Calculations with PBE+U in VASP gave the band gap on the k-point mesh, volume per atom, maximum atomic spin moment and formation energy of the 14 crystals of space group C2/m shown below. A gap below 0.1 eV counts as zero.

```
crystal,gap on the k-point mesh (eV),volume per atom (Å³),max. spin moment of an atom (μB),formation energy (eV/atom)
Gd3Fe2Pt5Sb4,0.00,20.30,6.91,-0.688
Hf2NiAgF11,3.02,14.87,1.86,-3.427
Sr2Co3O5,1.26,13.97,2.60,-1.939
Ba2Ni3F10,5.57,13.79,1.84,-3.099
Ba2Mg2NiF10,5.82,13.75,1.84,-3.696
Y4MnO7,1.91,13.66,4.47,-3.523
Fe4Sn2O9F2,1.96,13.58,4.25,-1.887
Sr5Cr4NiO14,0.00,13.48,2.85,-2.494
V4BiO10,0.72,12.76,1.06,-2.273
Li2CrCoF7,2.85,12.13,2.94,-2.855
LiV3CoO8,0.95,11.84,2.68,-2.163
SrCr3O6,0.00,11.44,2.90,-2.429
Zn3FeCo3O8,0.00,10.43,4.23,-1.422
Ni2N2O7,0.00,9.48,1.80,-0.487
```

Where the band gap on the k-point mesh is larger, the formation energy is mostly lower. Compare Fe4Sn2O9F2 and Sr5Cr4NiO14. The band gap on the k-point mesh is larger for Fe4Sn2O9F2 (1.96 eV) than for Sr5Cr4NiO14 (0.00 eV), while the formation energy is higher for Fe4Sn2O9F2 (-1.887 eV/atom) than for Sr5Cr4NiO14 (-2.494 eV/atom). A further exception is Sr2Co3O5, which has a larger band gap on the k-point mesh than SrCr3O6 (1.26 eV against 0.00 eV), yet its formation energy is higher: -1.939 eV/atom against -2.429 eV/atom. At the two ends of the range in formation energy stand Ni2N2O7, with -0.487 eV/atom, and Ba2Mg2NiF10, with -3.696 eV/atom. Dividing the table by whether the crystals contain iron gives 3 crystals with a mean formation energy of -1.332 eV/atom and a remainder with a mean of -2.580 eV/atom.